# Films with (100) faces that contain oxygen: electron affinity, minimum direct gap and ionisation energy

For 10 films with (100) faces that contain oxygen we have calculated the electron affinity, minimum direct gap and ionisation energy with HSE06@PBE, using GPAW 26.7.0, and the results are collected in the following table. The structures used here are not relaxed with the present method but had been relaxed earlier with LDA.

```
crystal,crystal structure,film,electron affinity (eV),minimum direct gap (eV),ionisation energy (eV)
Li2HfO3(100),C2/m,18.7 Å,1.2,6.395,7.156
ZrO2(100),P4_2/nmc,10.7 Å,1.4,5.412,6.798
ZrHfO4(100),Pmmn,3.5 Å,1.7,5.567,7.153
SiO2(100),P4_12_12,7.4 Å,1.7,7.518,9.210
Al2O3(100),C2/m,22.7 Å,1.8,6.551,8.065
SiGeN2O(100),P2_1,4.8 Å,3.5,4.482,7.821
Ga3InO6(100),–,"12 Å, In at the surface",3.9,3.869,7.766
Ga2O3(100),C2/m,11.8 Å,4.1,4.183,8.309
SnO2(100),I4_1/amd,4.0 Å,5.1,3.633,8.690
GeO2(100),rutile,8.8 Å,5.7,4.152,9.878
```

Of all the crystals in the table, SiO2(100) has the largest minimum direct gap, 7.518 eV, and SnO2(100) the smallest, 3.633 eV. On the whole, the minimum direct gap is smaller where the electron affinity is larger. This is a tendency, not a strict law. Compare Al2O3(100) with ZrO2(100). The electron affinity is 1.8 eV for Al2O3(100) and 1.4 eV for ZrO2(100), so that of Al2O3(100) is larger. Even so, the minimum direct gap of Al2O3(100), 6.551 eV, is larger than that of ZrO2(100), 5.412 eV.